**Table of Young's modulus and minimum direct gap for crystals that contain selenium**

The table lists the Young's modulus and minimum direct gap of 17 crystals that contain selenium. All values were calculated with PBEsol in VASP 6.6.1.

```
crystal    structure  Young's modulus (GPa)  minimum direct gap (eV)
MgSe             R3m                   40.2                      2.5
CsScSe2         R-3m                   64.0                      1.9
Al2SeS        Pmn2_1                   38.2                      1.8
Mg3Se2S         Imm2                   43.6                      2.6
BeCd2SeS2       Imm2                   66.4                      1.5
CsBiSe2         R-3m                   48.6                      1.4
Ba3SeS2        P-3m1                   62.8                      2.1
MgCdTeSe        P3m1                   35.1                      0.8
BaSeS             Cc                   33.9                      1.0
Zn3CdSe4          Cm                   61.9                      0.9
Hf2SeN2        P-3m1                  225.6                      1.7
LiTaSe2     P6_3/mmc                  128.6                      1.5
Pb4Te3Se      P4/mmm                   68.8                      0.2
AlCdAsSe         R3m                   68.6                      1.0
Sc2SeO2       I4/mmm                   99.3                      2.0
CdSe        wurtzite                   40.6                      0.5
Cd3TeSeS          Cm                   42.0                      0.4
```

In this set, the Young's modulus does not follow the minimum direct gap in any clear way. The mean minimum direct gap is 0.5 eV for the 3 crystals that contain tellurium. It is 1.6 eV for the remaining ones. Mg3Se2S has the largest minimum direct gap in the table, at 2.6 eV. Pb4Te3Se has the smallest, at 0.2 eV.